All values in the table were calculated with PBEsol in VASP and give the Debye temperature, longitudinal speed of sound, Poisson's ratio and lattice parameter a of 14 crystals with the half-Heusler structure.

| crystal | elastic Debye temperature (K) | longitudinal speed of sound (km/s) | Poisson's ratio | a (Å) |
|---|---|---|---|---|
| NbRuP | 410 | 6.4 | 0.35 | 5.78 |
| CoRuSi | 333 | 6.0 | 0.41 | 5.44 |
| VNiSb | 340 | 5.2 | 0.33 | 5.82 |
| TiOsTe | 308 | 5.0 | 0.34 | 6.10 |
| TaAlPt | 331 | 5.0 | 0.31 | 6.01 |
| NbFeBi | 303 | 4.7 | 0.33 | 6.01 |
| HfIrSb | 292 | 4.5 | 0.31 | 6.26 |
| TbNiSb | 303 | 4.4 | 0.26 | 6.28 |
| ScAuSn | 276 | 4.3 | 0.29 | 6.42 |
| YPdSn | 231 | 4.2 | 0.36 | 6.55 |
| MgZnSn | 259 | 4.1 | 0.30 | 6.36 |
| ZnAlAu | 179 | 3.8 | 0.42 | 5.99 |
| MgAuSb | 216 | 3.7 | 0.34 | 6.45 |
| InCuGe | 73 | 3.2 | 0.48 | 6.17 |

YPdSn has the largest lattice parameter a in the table (6.55 Å), and CoRuSi has the smallest lattice parameter a (5.44 Å). Where the lattice parameter a is larger, the longitudinal speed of sound is mostly lower. One exception is HfIrSb, whose lattice parameter a (6.26 Å) is larger than that of ZnAlAu (5.99 Å) while its longitudinal speed of sound (4.5 km/s) is higher than that of ZnAlAu (3.8 km/s). The same holds for ScAuSn and InCuGe: although the lattice parameter a of ScAuSn (6.42 Å) is larger than that of InCuGe (6.17 Å), the longitudinal speed of sound of ScAuSn (4.3 km/s) is higher than that of InCuGe (3.2 km/s). For the 3 crystals that contain tin, the mean lattice parameter a is 6.44 Å, compared with 6.03 Å for the rest.